## Density of states near the Fermi level, density and volume per atom for a set of crystals of space group P-4m2

The table below lists the density of states near the Fermi level, density and volume per atom of 6 crystals of space group P-4m2, as calculated with PBEsol in the unnamed plane-wave code.

| crystal | DOS within 0.2 eV of the Fermi level (states/eV per atom) | density (g/cm³) | volume per atom (Å³) |
|---|---|---|---|
| La2AgAuSb4 | 0.3 | 8.751 | 25.4 |
| Sc2Al3Pd3 | 0.7 | 6.307 | 16.1 |
| Mn3FeNi3Pt | 1.1 | 10.316 | 11.9 |
| Co3Ni3Ru2 | 1.6 | 10.360 | 11.1 |
| Co3Ni3Cu2 | 1.3 | 9.372 | 10.6 |
| Mn2Co3Ni3 | 1.4 | 9.184 | 10.5 |

At the extremes of the table are Co3Ni3Ru2, whose density of 10.360 g/cm³ is the highest density listed, and Sc2Al3Pd3, whose density of 6.307 g/cm³ is the lowest density. As a rule, though with some exceptions, the crystals with a higher density are also those with a higher density of states near the Fermi level. One departure concerns Mn3FeNi3Pt and Mn2Co3Ni3. With a density of 10.316 g/cm³, Mn3FeNi3Pt exceeds Mn2Co3Ni3 (9.184 g/cm³), while its density of states near the Fermi level, at 1.1 states/eV per atom, is lower than that of Mn2Co3Ni3, at 1.4 states/eV per atom.